Substitution energy and maximum gap near the Fermi level for a set of tin-doped crystals

I ran PBEsol calculations in GPAW 26.7.0 for 14 tin-doped crystals, and the table below gives the substitution energy and maximum gap near the Fermi level that came out of them.

| crystal | crystal structure | defect | substitution energy (eV) | max. gap near the Fermi level (eV) |
|---|---|---|---|---|
| Al2SbAs | R3m | Sn-doped, cell of 28 atoms | 1.16 | 0.20 |
| AlGa2Sb2As | Imm2 | Sn-doped, cell of 30 atoms | 1.07 | 0.26 |
| AlIn3As2P2 | Cmm2 | Sn-doped, cell of 32 atoms | 1.68 | 0.28 |
| Si7Ge | Pmm2 | Sn-doped, cell of 32 atoms | 0.45 | 0.34 |
| Si6Ge | Cm | Sn-doped, cell of 28 atoms | 0.43 | 0.39 |
| InAlSb2 | R3m | Sn-doped, cell of 28 atoms | 0.85 | 0.41 |
| Y3InN4 | R-3m | Sn-doped, cell of 32 atoms | 4.54 | 0.43 |
| Bi2Sb2Te5Se | – | Sn-doped, sheet, cell of 20 atoms | -0.02 | 0.46 |
| AlGaIn2S6 | R3 | Sn-doped, cell of 30 atoms | 0.86 | 0.65 |
| Y2InN3 | I4/mmm | Sn-doped, cell of 30 atoms | 0.66 | 0.71 |
| Y2ScInN4 | C2/m | Sn-doped, cell of 32 atoms | 0.45 | 0.86 |
| LiAlS2 | P3m1 | Sn-doped, cell of 36 atoms | 2.12 | 0.87 |
| Al2AsP | P3m1 | Sn-doped, cell of 36 atoms | 1.71 | 1.24 |
| NaH | rock salt | Sn-doped, cell of 32 atoms | 3.12 | 1.75 |

The maximum gap near the Fermi level ranges from 0.20 eV for Sn-doped Al2SbAs up to 1.75 eV for Sn-doped NaH. Between the maximum gap near the Fermi level and the substitution energy I can see no clear relation in this table. The 4 crystals that contain antimony have a mean maximum gap near the Fermi level of 0.33 eV, while the others average 0.75 eV. The defect energies are for neutral defects, with atoms exchanged with the pure elements.